Films that contain titanium, calculated density of states near the Fermi level and surface energy

This table holds calculated density of states near the Fermi level and surface energy for 12 films that contain titanium. The method is PBEsol, and the program is VASP 6.6.1.

| crystal | crystal structure | film | DOS within 0.2 eV of the Fermi level (states/eV per atom) | surface energy (J/m²) |
|---|---|---|---|---|
| Hf5TiC6(100) | C2/m | 14.5 Å | 0.26 | 3.86 |
| LiTiS2(10-10) | P-3m1 | 11.7 Å | 0.36 | 0.68 |
| TiIrO4(010) | P2_1/c | 7.3 Å | 0.45 | 1.66 |
| TiPtSi2(010) | Pmn2_1 | 16.4 Å | 0.51 | 1.82 |
| HfTi4N5(010) | Immm | 4.3 Å | 0.58 | 1.60 |
| TiB(001) | Pnma | 11.3 Å | 0.70 | 3.41 |
| HfTiSi2(11-20) | R-3m | 5.7 Å | 0.82 | 2.22 |
| TiTaSi4(110) | C2/m | 3.4 Å | 0.83 | 2.23 |
| TiMoN(100) | I-4m2 | 6.3 Å | 0.85 | 2.12 |
| HfTiN(010) | Pmn2_1 | 10.3 Å | 0.93 | 3.02 |
| TiAu2(001) | I4/mmm | 12.7 Å | 1.05 | 1.96 |
| TiRh(11-20) | R-3m | 7.3 Å | 1.16 | 2.06 |

The surface energy does not follow the density of states near the Fermi level in any clear way. The surface energy is highest for Hf5TiC6(100), at 3.86 J/m², and lowest for LiTiS2(10-10), at 0.68 J/m².